Using VASP 6.6.1 at the PBEsol level, the formation energy, effective hole mass and effective electron mass were worked out for 13 crystals of space group Pm, as the table shows. Unlike the other columns, the mean atomic mass required no calculation beyond the formula.

```
crystal          mean atomic mass (u)  formation energy (eV/atom)  hole mass (mₑ)  electron mass (mₑ)
Zr3HfS8                          59.1                       −1.59           0.512               0.312
Mg2Cd2HgSe4S                     82.2                       −0.76           0.203               0.076
Al4Ga2Sb3P3                      58.8                       −0.23           0.191               0.160
Na2TeH2O                         31.9                       −0.85           1.058               0.439
Na8Tl2Br2Cl7F                    51.0                       −1.69           1.232               1.099
Al4In2As5P                       61.9                       −0.36           0.192               0.098
La8Se3N4O3                       80.7                       −2.14           1.201               0.849
YSc4AlIn2N8                      39.8                       −1.32           0.452               0.329
AlIn3S4                          62.5                       −0.60           0.421               0.320
ScAl4Ga3N8                       29.6                       −1.18           0.803               0.265
MgZnCd2Se4                       78.8                       −0.74           0.281               0.099
Cu2SeC2SN2                       36.3                        0.22           0.549               1.713
Mg6Cd2Hg2TeSeS8                  61.7                       −0.93           0.339               0.162
```

No crystal in the table exceeded the formation energy of Cu2SeC2SN2, which came to 0.22 eV/atom, and none fell below the −2.14 eV/atom of La8Se3N4O3. Crystals with a higher formation energy mostly had a smaller effective hole mass. One exception was Cu2SeC2SN2 compared with Mg2Cd2HgSe4S. Its formation energy was higher, at 0.22 eV/atom versus −0.76 eV/atom, but its effective hole mass, at 0.549 mₑ, was larger than the 0.203 mₑ of Mg2Cd2HgSe4S.